# Crystals of space group P6/mmm that contain germanium and their calculated lattice parameter c, volume per atom and net spin moment per atom

For 11 crystals of space group P6/mmm that contain germanium, the following table gives the lattice parameter c, volume per atom and net spin moment per atom as calculated with PBE in GPAW.

```
crystal	c (Å)	volume per atom (Å³)	net moment per atom (μB)
NbFe6Ge6	8.0964	13.65	0.904
ZrFe6Ge6	8.1074	13.88	0.856
TiCo6Ge6	7.7143	13.02	0.011
ScMn6Ge2Sn4	8.6050	16.15	0.927
HfFe6Ge6	8.0956	13.82	0.845
LuMn6Ge2Sn4	8.6553	16.36	0.934
ScFe6Ge6	8.1028	13.84	0.838
YMn6Ge2Sn4	8.6870	16.52	0.938
HfMn6Ge2Sn4	8.6565	16.09	0.948
YMn6Ge6	8.1553	14.56	0.889
TiFe6Ge6	8.0660	13.56	0.862
```

Crystals with a larger net spin moment per atom tend to have a larger lattice parameter c as well, though the relation is not strict. TiFe6Ge6 and ScFe6Ge6 go against this tendency: TiFe6Ge6 has the larger net spin moment per atom (0.862 μB against 0.838 μB), yet its lattice parameter c is smaller (8.0660 Å against 8.1028 Å). Likewise, NbFe6Ge6 has a larger net spin moment per atom than ZrFe6Ge6 (0.904 μB versus 0.856 μB) and still has a lattice parameter c that is smaller, with 8.0964 Å against 8.1074 Å. HfMn6Ge2Sn4 has the largest net spin moment per atom in the table, 0.948 μB, and TiCo6Ge6 has the smallest, 0.011 μB. These results say nothing about whether each crystal can actually be synthesised. Some exist only as computed structures.